# Table of films with (10-10) faces with ionisation energy and minimum direct gap

Below are ionisation energy and minimum direct gap for 8 films with (10-10) faces. All numbers come from our own RPBE calculations in SIESTA 5.4.2. Before these calculations, another method, PBEsol, relaxes the crystal structures.

| crystal | crystal structure | film | ionisation energy (eV) | minimum direct gap (eV) |
|---|---|---|---|---|
| K2GeF6(10-10) | P-3m1 | 14.6 Å | 7.0 | 6.2 |
| MgS(10-10) | P6_3mc | 3.5 Å | 5.8 | 3.9 |
| BN(10-10) | wurtzite | 6.6 Å | 5.7 | 4.6 |
| SiC(10-10) | P6_3mc | 10.7 Å, H-capped | 4.9 | 2.6 |
| Ga3As2P(10-10) | P6_3mc | 6.8 Å | 4.8 | 1.3 |
| AlGa3In2As6(10-10) | P31m | 12.3 Å | 4.8 | 1.3 |
| Ge(10-10) | R-3 | 9.3 Å, H-capped | 4.3 | 0.9 |
| Sr4Se3S(10-10) | R-3m | 6.3 Å | 3.8 | 1.5 |

The ionisation energy and the minimum direct gap tend to rise together here: a higher ionisation energy usually comes with a larger minimum direct gap. Compare Ga3As2P(10-10) with Sr4Se3S(10-10): the ionisation energy of Ga3As2P(10-10) is higher (4.8 eV against 3.8 eV), and still its minimum direct gap is smaller, at 1.3 eV against 1.5 eV.